Crystals that contain gallium: longitudinal speed of sound and shear modulus

Calculated values of the longitudinal speed of sound and shear modulus follow for 8 crystals that contain gallium. The method is SevenNet-0+D3(BJ), and the program is SevenNet 0.13.0.

| crystal | longitudinal speed of sound (km/s) | shear modulus (GPa) |
|---|---|---|
| AlGaSbN3 (Cc) | 6.08 | 59.2 |
| GaBP2O8 (P-4) | 5.32 | 33.1 |
| SrCa2Ga3Ge3H3 (R3) | 3.97 | 17.1 |
| Ga2InN3 (Immm) | 6.53 | 89.8 |
| ScGaIn2O6 (R-3) | 6.42 | 61.4 |
| AlGa3In2N6 (P31m) | 6.75 | 76.9 |
| Ga4SbAsP2 (Pmm2) | 4.57 | 25.5 |
| La2AlGaO6 (R-3) | 5.99 | 56.0 |

In most cases, a crystal whose longitudinal speed of sound is higher also has a higher shear modulus. Compare AlGa3In2N6 with Ga2InN3: the longitudinal speed of sound is 6.75 km/s and 6.53 km/s, so AlGa3In2N6 has the higher longitudinal speed of sound. The shear modulus of AlGa3In2N6 (76.9 GPa) is nevertheless lower than that of Ga2InN3 (89.8 GPa). In the table, AlGa3In2N6 has the highest longitudinal speed of sound, at 6.75 km/s, and SrCa2Ga3Ge3H3 has the lowest longitudinal speed of sound, at 3.97 km/s. For the 3 crystals that contain indium, the longitudinal speed of sound averages 6.57 km/s, compared with 5.19 km/s for all others.